Listed below are 14 crystals that contain zinc together with their band gaps, as calculated in VASP at the HSE06 level. Note for reference: the atomic positions and cells were relaxed with PBEsol before these calculations were run. The mean atomic mass is simply read off from the formula of each crystal, not obtained from the calculations.

```
crystal	mean atomic mass (u)	band gap (eV)
ZnSeO3 (Pnma)	38	5.1
ZnGa2O4 (spinel)	38	4.3
MgZn2BeS4 (R3m)	37	4.0
Zn5Cd3S8 (Cm)	58	2.8
ZnO (P6_3/mmc)	41	2.7
HfZnN2 (I4_1/amd)	68	2.0
Zn3HgSe2S2 (P3m1)	77	1.8
Mg2ZnCdO4 (P4/mmm)	36	1.8
ZnCdTeSe (Pmm2)	96	1.5
Zn3GeO4 (Cm)	42	1.1
Zn2HgTe2Se (I-4m2)	111	1.1
ZnHgTeSe (Pmm2)	118	0.7
ZnHg2PbTe4 (Pmm2)	148	0.7
ZnSnAsP (P3m1)	72	0.6
```

The band gap ranges from 0.6 eV for ZnSnAsP up to 5.1 eV for ZnSeO3. There is a tendency, rather than a strict rule, for a higher mean atomic mass to accompany a smaller band gap. One case running against this is Zn5Cd3S8, whose mean atomic mass (58 u) exceeds that of Mg2ZnCdO4 (36 u) while its band gap (2.8 eV) is larger than that of Mg2ZnCdO4 (1.8 eV). A further exception is Zn3HgSe2S2, which has a higher mean atomic mass than Zn3GeO4 (77 u compared with 42 u) but a larger band gap (1.8 eV compared with 1.1 eV). The mean band gap is 1.0 eV among the 4 crystals that contain tellurium and 2.6 eV among those that do not.